# Calculated median optical transition energy, onset of strong absorption and extinction coefficient at 589 nm of crystals that contain indium

The table below gives the median optical transition energy, onset of strong absorption and extinction coefficient at 589 nm of 8 crystals that contain indium, all calculated with r2SCAN (shifted to the evGW0@r2SCAN gap) in VASP.

| crystal | structure | median optical transition energy (eV) | onset of absorption above 10 per μm (eV) | extinction coefficient at 589 nm |
|---|---|---|---|---|
| Mg4GaInAg2S8 | Amm2 | 8.05 | 4.4 | 0.000 |
| Mg2InAgS4 | I-42m | 7.86 | 4.2 | 0.000 |
| AlGa4In3N8 | Pm | 7.81 | 3.3 | 0.140 |
| Sc2In2N3F3 | C2 | 7.10 | 3.8 | 0.000 |
| InAgSe2 | I-42d | 4.76 | 2.1 | 0.447 |
| Sc2In2P3F3 | C2 | 4.59 | 2.4 | 0.210 |
| AlGa4In3As8 | Pm | 4.57 | 2.6 | 0.198 |
| Sc2In2As3F3 | C2 | 3.64 | 1.9 | 0.711 |

The onset of strong absorption and the extinction coefficient at 589 nm broadly move in opposite directions: where the former is higher, the latter is usually lower. The extinction coefficient at 589 nm increases steadily along the series Sc2In2N3F3 0.000, Sc2In2P3F3 0.210, Sc2In2As3F3 0.711, in which one element is replaced by the next below it in its group.